Calculations with r2SCAN in VASP 6.6.1 were carried out for 19 crystals that contain silicon. The table gives the resulting density of states near the Fermi level, maximum atomic spin moment and degree of spin polarisation near the Fermi level. The crystal structures were relaxed beforehand with PBE.

```
crystal,structure,DOS within 0.2 eV of the Fermi level (states/eV per atom),max. spin moment of an atom (μB),degree of spin polarisation (%)
Ba2VSiO6,P4/mmm,0.2,1.1,100.0
V3Co2NiSi3,P3m1,0.3,0.9,86.6
FeRu2Si,Heusler,0.5,3.2,72.8
Mn6AlSi,Pm-3,1.1,1.6,66.8
CoW2Si,F-43m,0.4,1.2,64.6
Fe2SiGe,P2_1,0.8,1.6,49.5
Ru2Si,P6_3/mmc,0.9,1.1,47.3
Nb2MnSi6,C222,0.2,1.8,40.5
CoRuSi2,P2_1,0.1,1.0,37.1
Fe2Co4SiPb,R-3m,0.5,3.0,28.6
PdRu4Si,P-6m2,0.9,1.1,24.6
VSi4SnC4,P3m1,0.3,2.3,24.6
MnPtSiGe,P2_1,0.4,2.6,23.9
V2NiPt3Si2,Pm,0.5,1.7,20.9
Fe3Ni3Si2,Pmmm,0.6,2.6,15.2
Hf3Co3Si2Ge,P-62m,0.5,0.6,9.3
LaMnSi2,Cmcm,0.5,3.2,8.8
CoRe2Si,F-43m,0.4,1.7,1.9
Hf2CoNi3Si4,P-4m2,0.5,0.9,1.1
```

Averaged over the 4 crystals that contain iron, the maximum atomic spin moment is 2.6 μB. For the others the average is 1.5 μB. Comparing the maximum atomic spin moment with the degree of spin polarisation near the Fermi level across the table reveals no clear pattern.